# Results for crystals that contain scandium: band gaps

We calculate band gaps for 6 crystals that contain scandium with HSE12s, using VASP, and list them below. The crystal structures come from an earlier relaxation with HSE06. Unlike the other values, the mean atomic mass follows directly from the formula. Not every crystal here is known to be makeable. Calculations of this kind cannot settle that, and some of the structures exist only on paper.

```json
[
  {"crystal": "Sc2CuAgS4", "structure": "I-4", "band gap (eV)": 2.646, "mean atomic mass (u)": 48.70},
  {"crystal": "ScCuS2", "structure": "I-42d", "band gap (eV)": 2.433, "mean atomic mass (u)": 43.16},
  {"crystal": "ScAgS2", "structure": "I-42d", "band gap (eV)": 2.956, "mean atomic mass (u)": 54.24},
  {"crystal": "Sc2CuAgS4", "structure": "P222_1", "band gap (eV)": 2.597, "mean atomic mass (u)": 48.70},
  {"crystal": "ScAlIn2N4", "structure": "Cmmm", "band gap (eV)": 2.369, "mean atomic mass (u)": 44.70},
  {"crystal": "MgScNO", "structure": "P4/mmm", "band gap (eV)": 2.235, "mean atomic mass (u)": 24.82}
]
```

A larger band gap mostly goes with a higher mean atomic mass. Not every pair follows the rule. The band gap of ScCuS2 is larger than that of ScAlIn2N4, 2.433 eV against 2.369 eV, yet its mean atomic mass, 43.16 u, is lower than that of ScAlIn2N4, 44.70 u. The band gap ranges from 2.235 eV for MgScNO to 2.956 eV for ScAgS2. Splitting the table gives a mean band gap of 2.733 eV for the 3 crystals that contain silver and 2.346 eV for the rest.